Calculated values of minimum direct gap, ionisation energy and electron affinity follow for 11 single layers. Method: r2SCAN+D4. Program: VASP. Geometry relaxation was done with a different method, PBE+D3(BJ), before these calculations.

```json
[
  {"crystal": "Bi2S3", "minimum direct gap (eV)": 1.8, "ionisation energy (eV)": 6.65, "electron affinity (eV)": 5.20},
  {"crystal": "Sb2S3", "minimum direct gap (eV)": 1.2, "ionisation energy (eV)": 5.96, "electron affinity (eV)": 4.99},
  {"crystal": "Bi4Te3S3", "minimum direct gap (eV)": 1.0, "ionisation energy (eV)": 5.66, "electron affinity (eV)": 4.94},
  {"crystal": "Bi2Se3", "minimum direct gap (eV)": 1.6, "ionisation energy (eV)": 6.19, "electron affinity (eV)": 4.92},
  {"crystal": "BiSb3Te3Se3", "minimum direct gap (eV)": 0.8, "ionisation energy (eV)": 5.18, "electron affinity (eV)": 4.65},
  {"crystal": "Bi2TeSe2", "minimum direct gap (eV)": 1.7, "ionisation energy (eV)": 6.16, "electron affinity (eV)": 4.63},
  {"crystal": "MgIn2Se4", "minimum direct gap (eV)": 1.3, "ionisation energy (eV)": 5.60, "electron affinity (eV)": 4.33},
  {"crystal": "Bi2Te3", "minimum direct gap (eV)": 1.5, "ionisation energy (eV)": 5.60, "electron affinity (eV)": 4.23},
  {"crystal": "Ga5InTe6", "minimum direct gap (eV)": 1.7, "ionisation energy (eV)": 5.18, "electron affinity (eV)": 3.53},
  {"crystal": "CaHBr", "minimum direct gap (eV)": 4.8, "ionisation energy (eV)": 7.20, "electron affinity (eV)": 2.41},
  {"crystal": "MgCl2", "minimum direct gap (eV)": 7.0, "ionisation energy (eV)": 8.63, "electron affinity (eV)": 1.60}
]
```

The minimum direct gap of MgCl2 is the largest in the set (7.0 eV). The minimum direct gap of BiSb3Te3Se3 is the smallest (0.8 eV). The trend is positive. Crystals whose minimum direct gap is larger usually show a higher ionisation energy. Ga5InTe6 and Sb2S3 go against this. Ga5InTe6 has the larger minimum direct gap (1.7 eV against 1.2 eV), yet its ionisation energy is lower: 5.18 eV against 5.96 eV. For crystals that contain bismuth (6 of them), the average minimum direct gap is 1.4 eV. For the others it is 3.2 eV.